Here are 11 crystals of space group Pm-3m with their mean nearest-neighbour distance, Young's modulus and entropy at 298 K. None of these numbers were measured. They come from PBEsol calculations run in VASP. Unlike the other values, the mean atomic mass is fixed by the formula alone.

```
crystal,mean nearest-neighbour distance (Å),Young's modulus (GPa),mean atomic mass (u),entropy at 298 K (J/(K·mol of atoms))
Hf4C3N,2.29,489,95.50,20.03
VO,1.94,411,33.47,16.21
SrCa3O4,2.44,179,33.98,22.77
LaSc3P4,2.74,139,49.71,27.04
La4PS3,2.92,120,85.35,32.82
Y4BiAs3,2.94,119,98.67,36.72
Y3ScSb4,3.03,95,99.84,38.31
Sr3PbO,2.77,89,97.21,40.85
Ba3SrS4,3.13,69,78.48,38.56
Ba3PbO,2.95,65,127.04,49.28
Rb3KI4,3.62,14,100.39,57.95
```

- The entropy at 298 K and the Young's modulus tend to move in opposite directions. Where the entropy at 298 K is higher, the Young's modulus is usually lower.
- The tendency does not hold for Hf4C3N and VO. With 20.03 J/(K·mol of atoms) against 16.21 J/(K·mol of atoms), Hf4C3N has the higher entropy at 298 K, but with 489 GPa against 411 GPa, its Young's modulus is higher.
- Hf4C3N has the highest Young's modulus in the table, at 489 GPa. Rb3KI4 has the lowest, at 14 GPa.